The table below lists the lattice parameter c and mean nearest-neighbour distance of 8 crystals of space group Fmm2 that contain boron, calculated with PBE in GPAW.

| crystal | c (Å) | mean nearest-neighbour distance (Å) |
|---|---|---|
| MnCoNi2B2 | 7.0342 | 2.133 |
| FeCoNi2B2 | 7.0477 | 2.132 |
| MnFe2NiB2 | 7.1661 | 2.154 |
| Fe2CoNiB2 | 7.2438 | 2.139 |
| CoNi2PtB2 | 7.3121 | 2.169 |
| Fe2NiRuB2 | 7.3991 | 2.190 |
| Fe2NiPdB2 | 7.4102 | 2.197 |
| Fe2NiPtB2 | 7.5120 | 2.202 |

The mean nearest-neighbour distance is largest for Fe2NiPtB2 and smallest for FeCoNi2B2, at 2.202 Å and 2.132 Å respectively. A larger mean nearest-neighbour distance mostly goes with a larger lattice parameter c in this table. The trend does not hold for every pair. MnCoNi2B2 has the larger mean nearest-neighbour distance (2.133 Å against 2.132 Å), yet its lattice parameter c is smaller than that of FeCoNi2B2 (7.0342 Å against 7.0477 Å).